## Table of band gap and ionisation energy for films with (010) faces

The table below lists the band gap and ionisation energy of 8 films with (010) faces, as I calculated them with PBEsol in GPAW. Before the calculations, the crystal structures had been relaxed with HSE06.

| crystal | crystal structure | film | band gap (eV) | ionisation energy (eV) |
|---|---|---|---|---|
| BaMgF4(010) | Cmc2_1 | 21.9 Å | 6.423 | 7.94 |
| Ba2SrS3(010) | Immm | 9.3 Å | 2.095 | 4.36 |
| Al4GaAsP4(010) | Cm | 7.8 Å | 1.289 | 5.53 |
| Ga2In2Te5S(010) | Cm | 4.2 Å | 1.236 | 5.36 |
| NbAlO4(010) | P2_12_12 | 9.9 Å | 2.188 | 6.57 |
| TaGaO4(010) | P2/c | 11.2 Å | 3.004 | 7.51 |
| GaHO2(010) | Pnma | 5.9 Å | 2.965 | 7.37 |
| Sr2MgSb2(010) | Cmc2_1 | 8.8 Å | 0.844 | 3.15 |

No crystal here has an ionisation energy above that of BaMgF4(010) (7.94 eV) or below that of Sr2MgSb2(010) (3.15 eV). Where the band gap is larger, the ionisation energy tends to be higher too. One deviation concerns Ba2SrS3(010) and Al4GaAsP4(010): with 2.095 eV against 1.289 eV, Ba2SrS3(010) has the larger band gap, yet its ionisation energy, 4.36 eV, is lower than the 5.53 eV of Al4GaAsP4(010). A mean ionisation energy of 7.15 eV is found for the 3 crystals that contain oxygen, against 5.27 eV for the remaining ones.